### Density of states near the Fermi level and net spin moment per atom for films that contain calcium

This table gives the density of states near the Fermi level and net spin moment per atom of 6 films that contain calcium. The values come from r2SCAN calculations run in VASP 6.6.1. The structures used here come from an earlier relaxation with PBEsol.

| crystal | crystal structure | film | DOS within 0.2 eV of the Fermi level (states/eV per atom) | net moment per atom (μB) |
|---|---|---|---|---|
| CaMnSn(100) | P4/nmm | 8.9 Å | 0.7 | 1.392 |
| CaMn2P2(11-20) | P-3m1 | 7.5 Å | 0.6 | 1.191 |
| CaMn2Ge2(100) | I4/mmm | 7.9 Å | 0.6 | 1.298 |
| CaCo2P2(100) | I4/mmm | 3.8 Å | 0.6 | 0.304 |
| CaCo2As2(101) | I4/mmm | 3.7 Å | 0.6 | 0.437 |
| Ca3Co6Sb2As4(101) | – | 11 Å, Sb at the surface | 0.6 | 0.266 |

The net spin moment per atom ranges from 0.266 μB for Ca3Co6Sb2As4(101) to 1.392 μB for CaMnSn(100). The net spin moment per atom mostly rises with the density of states near the Fermi level. Crystals with a higher density of states near the Fermi level usually show a larger net spin moment per atom. The mean net spin moment per atom is 1.294 μB for the 3 crystals that contain manganese. It is 0.336 μB for the remaining crystals.